Table 1 gives calculated values of density, volume per atom and formation energy for 11 crystals of space group Pmmm that contain silicon. The calculations used PBEsol and were run in VASP 6.6.1. The mean atomic mass is not a calculated result. It follows directly from the chemical formula.

```
crystal     density (g/cm³)  volume per atom (Å³)  mean atomic mass (u)  formation energy (eV/atom)
NaLaSi4                 3.7                 20.71                 45.71                     -0.2591
ZrHf7Si8                9.5                 17.05                 97.83                     -0.5507
HfTi3Si4                6.1                 14.88                 54.30                     -0.5834
CoPd3Si8                5.6                 14.86                 50.24                     -0.3731
Ta3VSi4                 9.9                 14.80                 88.27                     -0.3081
HfTi7Si8                5.3                 14.48                 46.14                     -0.6013
CoNiPd2Si8              5.4                 14.16                 46.26                     -0.4094
Cu3Pd3Si2               9.2                 12.80                 70.76                     -0.3220
Co3NiSi8                5.1                 12.57                 38.35                     -0.5771
ZrSiGeSnO8              5.7                 10.72                 36.55                     -2.2850
HfSiGeSnO8              6.8                 10.62                 43.83                     -2.3201
```

The data show a tendency for the mean atomic mass and the density to move together. A crystal with a higher mean atomic mass mostly has a higher density. One exception concerns NaLaSi4 and ZrSiGeSnO8. Of the two, NaLaSi4 has the higher mean atomic mass, at 45.71 u compared with 36.55 u. Its density of 3.7 g/cm³ is nevertheless lower than the 5.7 g/cm³ found for ZrSiGeSnO8. Although the atoms of NaLaSi4 are heavier than those of ZrSiGeSnO8, NaLaSi4 is less dense. The reason is its volume per atom of 20.71 Å³, compared with 10.72 Å³. Density is mean atomic mass divided by this volume. Of the crystals listed, Ta3VSi4 has the highest density, at 9.9 g/cm³. The lowest density belongs to NaLaSi4, at 3.7 g/cm³.